**Crystals that contain cadmium, calculated effective electron mass and effective hole mass**

Calculated values of effective electron mass and effective hole mass are given below for 12 crystals that contain cadmium. All calculations used PBEsol+D3(BJ) and were run in GPAW. The geometries used here are those obtained from an earlier relaxation with r2SCAN.

| crystal | structure | electron mass (mₑ) | hole mass (mₑ) |
|---|---|---|---|
| Zn2CdTe3 | Cmc2_1 | 0.07 | 0.194 |
| ZnCd5Se3S3 | P3m1 | 0.08 | 0.217 |
| BeCd4Se5 | I-4 | 0.08 | 0.210 |
| MgCd5Se3S3 | P3m1 | 0.10 | 0.279 |
| In2CdSe4 | I-4 | 0.11 | 0.258 |
| MgCdSe2 | P3m1 | 0.12 | 0.417 |
| Mg5Cd6HgTe6S6 | P31m | 0.12 | 0.269 |
| MgCd5SeS5 | P31m | 0.13 | 0.377 |
| In2CdSe2S2 | C2 | 0.14 | 0.328 |
| MgZn2CdS4 | P3m1 | 0.17 | 0.504 |
| Cs2Cd2Br3Cl3 | R-3m | 0.18 | 0.583 |
| NaCdBO3 | C2/c | 0.43 | 1.569 |

For effective hole mass, the extremes are NaCdBO3 at 1.569 mₑ and Zn2CdTe3 at 0.194 mₑ, the former being the largest and the latter the smallest in the table. A larger effective electron mass tends to go with a larger effective hole mass, although not in every case. Compare In2CdSe2S2 with MgCdSe2: effective electron mass 0.14 mₑ against 0.12 mₑ, effective hole mass 0.328 mₑ against 0.417 mₑ. Here the larger effective electron mass comes with a smaller effective hole mass, contrary to the tendency. Averaged over the 7 crystals that contain selenium, the effective hole mass is 0.298 mₑ. For the others the mean is 0.624 mₑ.